We calculated the lattice parameter a and c-axis Drude plasma energy of 16 crystals of space group P4mm with PBE, running the calculations in VASP 6.6.1. The table gathers the results.

| crystal | a (Å) | c-axis Drude plasma energy (eV) |
|---|---|---|
| MnCo2Ni | 2.47 | 3.68 |
| PtRhRu2 | 2.71 | 6.64 |
| Ni2PdPt | 2.71 | 5.16 |
| PtRhIr2 | 2.74 | 6.57 |
| NiAgIr2 | 2.75 | 4.42 |
| TaAlCoNi | 2.80 | 3.63 |
| NbAlNiCu | 2.82 | 4.93 |
| TiAlCoCu | 2.84 | 3.48 |
| TiAlNiCu | 2.89 | 4.33 |
| Al3CoNiRu | 2.95 | 3.33 |
| NbCr2WN2 | 3.00 | 2.22 |
| TiGaCoNi | 3.03 | 2.63 |
| Al3NiPtRu | 3.06 | 3.52 |
| TaCoPtRu | 3.23 | 3.60 |
| TiPtRuW | 3.23 | 3.03 |
| WMoSi2Ge2 | 3.28 | 2.80 |

A crystal with a larger lattice parameter a will, more often than not, have a lower c-axis Drude plasma energy. TaCoPtRu and NbCr2WN2 run against this tendency. TaCoPtRu has the larger lattice parameter a of the two (3.23 Å and 3.00 Å), while its c-axis Drude plasma energy is higher (3.60 eV and 2.22 eV). Judging by lattice parameter a alone, you might expect the trend to hold for PtRhIr2 and MnCo2Ni, since PtRhIr2 has the larger lattice parameter a (2.74 Å against 2.47 Å). It does not hold here either: the c-axis Drude plasma energy of PtRhIr2, 6.57 eV, is higher than the 3.68 eV found for MnCo2Ni. The highest c-axis Drude plasma energy belongs to PtRhRu2 (6.64 eV), the lowest to NbCr2WN2 (2.22 eV).